For 12 crystals that contain iodine we have calculated the Young's modulus, minimum optical phonon frequency and mean nearest-neighbour distance with PET-OMat-S+D3(BJ), using UPET 0.3.1, and the results are collected in the following table. Unlike the other columns, the mean atomic mass is not calculated but follows from the formula alone.

| crystal | mean atomic mass (u) | Young's modulus (GPa) | min. optical phonon at Γ (cm⁻¹) | mean nearest-neighbour distance (Å) |
|---|---|---|---|---|
| CdPbI4 (P3m1) | 138 | 18.2 | 15.7 | 3.121 |
| NiICl (R3m) | 74 | 59.0 | 111.1 | 2.526 |
| CaCdI4 (C2/m) | 110 | 17.1 | 36.5 | 3.037 |
| ZnHgI4 (P-4m2) | 129 | 17.9 | 18.7 | 2.738 |
| Zr2I3Br3 (Pm) | 100 | 23.0 | 46.7 | 2.770 |
| In2SbI (P6_3mc) | 120 | 19.7 | 13.1 | 2.923 |
| LuTlPI (R3m) | 134 | 50.8 | 52.4 | 2.863 |
| ScAgI4 (P2/m) | 110 | 22.9 | 34.3 | 2.899 |
| Be2BiI (P3m1) | 88 | 36.4 | 36.9 | 2.469 |
| CsTlICl (P4mm) | 125 | 9.4 | 17.7 | 3.238 |
| CaCdI4 (P2/m) | 110 | 19.3 | 40.8 | 3.040 |
| Be2AsI (P3m1) | 55 | 49.0 | 50.0 | 2.249 |

The highest Young's modulus in the table belongs to NiICl (59.0 GPa), the lowest to CsTlICl (9.4 GPa). Crystals with a higher minimum optical phonon frequency tend to have a higher Young's modulus as well, though the rule is not without exceptions. Exceptions exist, and CaCdI4 (C2/m) and In2SbI provide one. Although CaCdI4 (C2/m) has the higher minimum optical phonon frequency of the two, 36.5 cm⁻¹ against 13.1 cm⁻¹, its Young's modulus of 17.1 GPa is lower than that of In2SbI, 19.7 GPa.